# The Poisson's ratio, longitudinal speed of sound and volume per atom of crystals that contain silicon

The unnamed code was used to compute the Poisson's ratio, longitudinal speed of sound and volume per atom of 16 crystals that contain silicon with PBEsol. The table collects the results.

```
crystal,Poisson's ratio,longitudinal speed of sound (km/s),volume per atom (Å³)
SrPt2Si (P6_222),0.36,4.073,19.86
TiZn2Ni2SiO8 (Imm2),0.35,7.264,9.91
NbWSi2 (Immm),0.33,5.744,14.81
In2SiGeO7 (Cm),0.33,6.074,12.45
PdPtSi2 (Pmn2_1),0.32,5.310,14.71
Tl2HgSiTe4 (I-42m),0.32,2.309,30.26
Mg2SiGeAs4 (I-4),0.31,4.909,23.94
Sc2Si2O7 (C2/m),0.31,8.811,11.45
TiNiSi (P-62m),0.26,7.513,12.87
Si7Sn (Pmm2),0.24,7.163,21.55
Si3Ge (P-4m2),0.22,7.265,20.63
Si5Ge3 (P-43m),0.22,6.748,20.94
ZrSi5N8 (R-3m),0.22,10.662,9.22
ScVSi4 (F222),0.20,8.252,14.08
Ti4Al3Si5 (Cm),0.19,8.176,14.57
WMoSi2Ge2 (Cmmm),0.17,6.797,14.10
```

As a rule, the volume per atom goes down as the longitudinal speed of sound goes up. It is a tendency, not a law. Si7Sn and PdPtSi2 go against the trend. The longitudinal speed of sound is 7.163 km/s for Si7Sn and 5.310 km/s for PdPtSi2. But the volume per atom is 21.55 Å³ for Si7Sn and 14.71 Å³ for PdPtSi2, so it is larger for Si7Sn. Likewise, compare Si3Ge with In2SiGeO7. The longitudinal speed of sound is 7.265 km/s for Si3Ge and 6.074 km/s for In2SiGeO7. The volume per atom is 20.63 Å³ for Si3Ge and 12.45 Å³ for In2SiGeO7. Here the crystal with the higher longitudinal speed of sound has the volume per atom that is larger. On average, the volume per atom is 11.27 Å³ for the 3 crystals that contain oxygen, and 17.81 Å³ for the others. Similar longitudinal speed of sound does not mean similar volume per atom. TiZn2Ni2SiO8 and Si7Sn show this, with a longitudinal speed of sound of 7.264 km/s and 7.163 km/s but a volume per atom of 9.91 Å³ and 21.55 Å³.